Table of band gap on the k-point mesh and maximum atomic spin moment for crystals that contain fluorine

Below are the band gap on the k-point mesh and maximum atomic spin moment of 15 crystals that contain fluorine. They were calculated with r2SCAN. The program was VASP. Before these calculations, the structures were relaxed with another method. That method was PBE+U. Gaps under 0.1 eV are given as zero. The column for mean atomic mass needs no calculation. It is taken from the chemical formula.

| crystal | structure | gap on the k-point mesh (eV) | mean atomic mass (u) | max. spin moment of an atom (μB) |
|---|---|---|---|---|
| K2NiCuF6 | P4mm | 0.00 | 31.4 | 1.8 |
| Mn3FeF10 | P2_1/c | 0.47 | 29.3 | 4.6 |
| Ba2GaNiF9 | P2_1 | 3.29 | 44.2 | 1.8 |
| CrCuF4 | I4_1md | 0.10 | 31.9 | 3.2 |
| CaLiFe2F7 | Imma | 1.02 | 26.5 | 3.7 |
| NbFeO2F2 | Imma | 0.00 | 36.5 | 3.6 |
| SrVF5 | C2/c | 1.11 | 33.4 | 1.9 |
| Ba3VO4F | I4/mcm | 0.51 | 60.7 | 1.7 |
| Fe2AgSnF9 | C2/c | 1.10 | 39.2 | 4.2 |
| CsKMnF6 | Cmcm | 3.25 | 37.9 | 2.8 |
| Li2MnGaF7 | Imma | 2.79 | 24.7 | 4.6 |
| Ba3Mn2O5F2 | I4/mmm | 0.00 | 53.3 | 3.8 |
| Cs2MnNi3F12 | R-3m | 0.20 | 40.3 | 3.0 |
| SrVTlF6 | P-31c | 0.00 | 50.8 | 1.9 |
| Co5HgF12 | Cmmm | 0.00 | 40.2 | 2.8 |

The band gap on the k-point mesh does not follow the mean atomic mass in any clear way here.